For 8 films with (010) faces, the table gives the work function, mean nearest-neighbour distance and surface energy. The values come from calculations with r2SCAN, carried out in GPAW.

| crystal | crystal structure | film | work function (eV) | mean nearest-neighbour distance (Å) | surface energy (J/m²) |
|---|---|---|---|---|---|
| RuAs4(010) | P2_1/c | 7.6 Å | 4.833 | 2.4224 | 1.285 |
| PdGe(010) | Pnma | 5.3 Å | 4.523 | 2.4663 | 1.158 |
| MoSiGe(010) | Fdd2 | 6.6 Å | 4.256 | 2.5221 | 1.624 |
| TiSi(010) | Cmmm | 6.2 Å | 3.555 | 2.6402 | 1.136 |
| TiMo(010) | Cmmm | 11.6 Å | 4.683 | 2.6674 | 2.337 |
| ReW3(010) | Immm | 6.6 Å | 4.902 | 2.6681 | 3.362 |
| WMo(010) | Cmme | 6.7 Å | 4.809 | 2.6759 | 3.322 |
| In2Pd(010) | I4/mmm | 9.1 Å | 4.371 | 2.8147 | 0.717 |

On the whole, the crystals with the larger work function are also those with the higher surface energy. The tendency does not hold for RuAs4(010) and TiMo(010). Although the work function is larger for RuAs4(010), at 4.833 eV compared with 4.683 eV, its surface energy of 1.285 J/m² is lower than the 2.337 J/m² of TiMo(010). With a work function of 4.833 eV, RuAs4(010) is close to WMo(010) at 4.809 eV. Its surface energy of 1.285 J/m², however, lies well apart from the 3.322 J/m² of WMo(010).